Results for films with (101) faces: electron affinity, ionisation energy and band gap

The following table contains the calculated electron affinity, ionisation energy and band gap for 7 films with (101) faces. All values were obtained with HSE06@PBE in GPAW. All crystal structures had been relaxed with r2SCAN before these calculations.

```
crystal       crystal structure    film  electron affinity (eV)  ionisation energy (eV)  band gap (eV)
GeO2(101)                rutile   4.8 Å                     4.2                   9.458            5.3
RbInTe2(101)             I4/mcm  11.3 Å                     3.1                   5.156            2.1
NaReO4(101)              I4_1/a   9.8 Å                     2.8                   8.245            5.4
PtS(101)               P4_2/mmc  12.1 Å                     4.8                   6.206            1.4
MgF2(101)                rutile   5.2 Å                     2.0                  10.273            8.3
TlS(101)                 I4/mcm  10.2 Å                     3.4                   5.397            2.0
NaMgSb(101)              P4/nmm  11.8 Å                     3.9                   4.997            1.1
```

With 8.3 eV, MgF2(101) showed the largest band gap of all entries. At the other end, the band gap of NaMgSb(101) was 1.1 eV. In most cases, a larger band gap was accompanied by a higher ionisation energy. For RbInTe2(101) and PtS(101), the relation was reversed: RbInTe2(101) had the larger band gap (2.1 eV, compared with 1.4 eV), yet its ionisation energy (5.156 eV) was lower than that of PtS(101) (6.206 eV).